Volume per atom, formation energy and density of crystals that contain tin

For 9 crystals that contain tin I computed volume per atom, formation energy and density at the PET-OMAD-S level in UPET. The table gives the values. The column with the mean atomic mass comes from the formulas, not from the calculations.

```
crystal     structure  volume per atom (Å³)  mean atomic mass (u)  formation energy (eV/atom)  density (g/cm³)
Sn3Bi2          Pn-3m                  37.1                 154.8                       0.230              6.9
Cs2SnI6         Fm-3m                  42.6                 127.3                      −1.080              5.0
Sn3SbAs2         Immm                  24.9                 104.6                      −0.059              7.0
CsRbSnIBr5       Imm2                  35.8                  95.9                      −1.310              4.4
Ge5Sn3             Pm                  27.2                  89.9                       0.082              5.5
Ge4Sn            C2/m                  25.0                  81.8                       0.029              5.4
Ge9Sn             R3m                  24.0                  77.2                       0.025              5.4
Si3Ge4Sn        I-42m                  22.8                  61.7                       0.038              4.5
GeSn2C5          Pmm2                  14.6                  46.3                       0.721              5.3
```

Sorting by mean atomic mass shows a tendency: the crystals with a higher mean atomic mass mostly have a larger volume per atom. This does not hold for Sn3SbAs2 and Ge5Sn3. Although Sn3SbAs2 has the higher mean atomic mass (104.6 u against 89.9 u), its volume per atom of 24.9 Å³ is smaller than that of Ge5Sn3, 27.2 Å³. I find the largest volume per atom for Cs2SnI6 (42.6 Å³) and the smallest for GeSn2C5 (14.6 Å³).